## Crystals that contain zinc: transverse speed of sound, shear modulus, elastic constant C44 and formation energy

For 11 crystals that contain zinc, we calculated the transverse speed of sound, shear modulus, elastic constant C44 and formation energy with SevenNet-l3i5 in SevenNet 0.13.0, and the results are collected in the table below.

| crystal | transverse speed of sound (km/s) | shear modulus (GPa) | C44 (GPa) | formation energy (eV/atom) |
|---|---|---|---|---|
| MgZn4O5 (R-3m) | 3.24 | 63.2 | 54.0 | −1.5798 |
| Zn2GePbO6 (R3) | 2.86 | 59.9 | 51.5 | −1.2538 |
| ZnIn2SnO6 (R-3) | 2.80 | 51.5 | 44.8 | −1.4745 |
| ZnCdGeSnO6 (R3) | 2.49 | 40.1 | 20.6 | −1.4595 |
| ZnBeS2 (I-42d) | 3.39 | 38.8 | 52.6 | −0.9323 |
| Zn2SiGeP4 (I-4) | 3.00 | 33.1 | 42.3 | −0.2788 |
| Ca2ZnCdSe4 (P4/mmm) | 2.33 | 26.6 | 22.5 | −1.1731 |
| MgZn3Se2S2 (R3m) | 2.29 | 21.3 | 17.1 | −0.9054 |
| Zn2Cd2SeS3 (P3m1) | 1.94 | 17.3 | 14.8 | −0.6670 |
| Zn2Hg2SeS3 (P3m1) | 1.66 | 16.6 | 15.1 | −0.4189 |
| ZnGaCu2 (P4/mmm) | 1.32 | 14.2 | 14.2 | −0.0886 |

Across the table, elastic constant C44 and transverse speed of sound broadly rise together. One departure from this trend involves MgZn4O5 and ZnBeS2: although the elastic constant C44 of MgZn4O5 is higher (54.0 GPa versus 52.6 GPa), its transverse speed of sound, 3.24 km/s, is lower than that of ZnBeS2, 3.39 km/s. Averaged over the 4 crystals that contain selenium, the elastic constant C44 is 17.4 GPa. The remaining ones average 40.0 GPa.